### Crystals that contain platinum, calculated net spin moment per atom and formation energy

We calculated net spin moment per atom and formation energy for 9 crystals that contain platinum with PBEsol. The unnamed code was used for all runs. The results are listed below.

| crystal | structure | net moment per atom (μB) | formation energy (eV/atom) |
|---|---|---|---|
| Fe4CoPt5 | P4/mmm | 1.512 | -0.175 |
| Fe4Ni7Pt5 | Cmm2 | 1.199 | -0.142 |
| MnFe2Ni5Pt4 | Pmmm | 1.184 | -0.192 |
| Fe4Ni7Pt5 | P-4m2 | 1.174 | -0.157 |
| Mn2Fe2Ni7Pt5 | P2 | 1.171 | -0.177 |
| Fe2Ni4Pt3 | C2/m | 1.045 | -0.129 |
| CoPt2 | I4/mmm | 0.880 | -0.091 |
| MnCoNi4Pt2Mo8 | I4/mmm | 0.084 | -0.095 |
| FeCoPt6 | I4/mmm | 0.000 | -0.116 |

The highest formation energy is found for CoPt2, with -0.091 eV/atom. The lowest is found for MnFe2Ni5Pt4, with -0.192 eV/atom. In most cases, the crystal with the larger net spin moment per atom has the lower formation energy. The tendency does not hold for Fe4Ni7Pt5 (Cmm2) and Mn2Fe2Ni7Pt5. Here Fe4Ni7Pt5 (Cmm2) has the larger net spin moment per atom, 1.199 μB against 1.171 μB, but a higher formation energy, -0.142 eV/atom against -0.177 eV/atom. Mean formation energy: -0.119 eV/atom for the 4 crystals that contain cobalt, -0.159 eV/atom for the rest. Fe4Ni7Pt5 (Cmm2) and MnFe2Ni5Pt4 are close in net spin moment per atom (1.199 μB, 1.184 μB) but not in formation energy (-0.142 eV/atom, -0.192 eV/atom).

These calculations do not tell us whether each crystal can be made. Some of them exist only on paper.